For 14 crystals that contain aluminium, the Poisson's ratio and elastic constant C13 given below were calculated with MACE-MPA-0 in MACE.

```
crystal	Poisson's ratio	C13 (GPa)
AlAgSiS4 (I-4)	0.3099	35.8
AlCuPt6 (P4/mmm)	0.3449	189.1
AlInP2 (P-4m2)	0.3021	69.8
NbAlMo (P3m1)	0.3672	137.5
AlCuAg2 (P4/mmm)	0.3493	88.8
AlAuSe2 (P3m1)	0.4264	48.0
VCr2AlSe6 (R3)	0.2177	25.9
Hf2AlCuO6 (R3)	0.3220	97.6
Nb4Al3C6 (P6_3/mmc)	0.2863	173.1
Ti3V3Al2C4 (P3m1)	0.2361	115.9
LaLuAl2O6 (P-3m1)	0.3239	136.3
Ti3Al2MoN2 (P3m1)	0.2419	120.0
AlCoBi2O6 (P4/mmm)	0.2513	95.1
Al2TeC (I-42d)	0.2841	69.3
```

Knowing the Poisson's ratio of a crystal in this set says little about its elastic constant C13.